Calculated distance to the site's neighbours and density of states near the Fermi level of point defects in crystals that contain iridium

Listed below are 16 point defects in crystals that contain iridium with their distance to the site's neighbours and density of states near the Fermi level. All values were computed with r2SCAN using the unnamed plane-wave code.

```
crystal    crystal structure                                                               defect  mean distance to neighbours (Å)  DOS within 0.4 eV of the Fermi level (states/eV per atom)
Ir                       fcc                                           As-doped, cell of 36 atoms                            2.737                                                       0.92
ThIr2            cubic Laves                                           Lu-doped, cell of 24 atoms                            3.173                                                       0.79
Nb3Ir                  Pm-3n                                                               25% Pt                            2.899                                                       0.78
TiIr3             Cu3Au type                                           Hf-doped, cell of 32 atoms                            2.769                                                       0.71
CrIr3             Cu3Au type                                           Mo-doped, cell of 32 atoms                            2.705                                                       0.69
VIr3              Cu3Au type                                            W-doped, cell of 32 atoms                            2.710                                                       0.59
PaIr3                 P4/mmm  Ni-doped, +2.4% biaxial strain in the (001) plane, cell of 32 atoms                            2.873                                                       0.54
IrO2                    Pa-3                                                               25% Al                            1.931                                                       0.54
LaGa2PtIr               Cmme                                           Ge-doped, cell of 30 atoms                            2.475                                                       0.50
Ir5Sn7                  I4mm                                           Ru-doped, cell of 36 atoms                            2.742                                                       0.38
Al4CuIr                 R-3m                                           Ag-doped, cell of 24 atoms                            2.644                                                       0.36
ThIrSi3                 I4mm                       3.7% Ga, −2% biaxial strain in the (001) plane                            2.577                                                       0.35
TiIrO4                  Cmmm                                                              6.25% N                            1.959                                                       0.34
CaIrO3                  Cmcm                                            F-doped, cell of 30 atoms                            2.182                                                       0.29
Ir3S8                    R-3                                           As-doped, cell of 33 atoms                            2.407                                                       0.21
Al3Ir               P6_3/mmc                                                             5.56% Pt                            2.694                                                       0.20
```

Where the distance to the site's neighbours is larger, the density of states near the Fermi level is mostly higher too. Al3Ir with 5.56% Pt and IrO2 with 25% Al depart from this. Al3Ir with 5.56% Pt has the larger distance to the site's neighbours (2.694 Å against 1.931 Å), yet its density of states near the Fermi level is lower (0.20 states/eV per atom against 0.54 states/eV per atom). With almost equal distances to the site's neighbours, 2.705 Å for Mo-doped CrIr3 and 2.742 Å for Ru-doped Ir5Sn7, the two crystals still differ markedly in density of states near the Fermi level: 0.69 states/eV per atom against 0.38 states/eV per atom. Lu-doped ThIr2 shows the largest distance to the site's neighbours of the set, 3.173 Å, and IrO2 with 25% Al the smallest, 1.931 Å.